## Density and volume per atom of crystals that contain strontium

For 7 crystals that contain strontium, the density and volume per atom are given in the following table. The values were obtained from calculations with revPBE+D3(BJ) in VASP 6.6.1. The mean atomic mass in the table is not a result of the calculations. It follows directly from the formula.

| crystal | structure | mean atomic mass (u) | density (g/cm³) | volume per atom (Å³) |
|---|---|---|---|---|
| SrCd2F6 | P-3m1 | 47.38 | 5.336 | 14.74 |
| SrCa2F6 | P-3m1 | 31.31 | 3.489 | 14.90 |
| SrMg2F6 | P-3m1 | 27.80 | 3.727 | 12.39 |
| Sr2CaGa3Ge3H3 | R3 | 53.78 | 4.952 | 18.04 |
| Sr3CdF8 | Pm-3m | 43.94 | 4.549 | 16.04 |
| SrCa2Ga3Ge3H3 | R3 | 49.82 | 4.747 | 17.43 |
| SrGaGeH | P3m1 | 57.75 | 5.146 | 18.63 |

For SrGaGeH, the volume per atom is largest in the table, at 18.63 Å³. For SrMg2F6, it is smallest, at 12.39 Å³. In general, the volume per atom tends to be larger where the mean atomic mass is higher. This is a tendency, not a strict rule. Not all crystals follow the trend, as SrCd2F6 and SrCa2F6 show. The mean atomic mass is higher for SrCd2F6 (47.38 u versus 31.31 u), but the volume per atom of SrCd2F6, 14.74 Å³, is smaller than that of SrCa2F6, 14.90 Å³. The table can be split into the 3 crystals that contain germanium and the rest. The mean volume per atom is 18.03 Å³ for the first group and 14.52 Å³ for the second.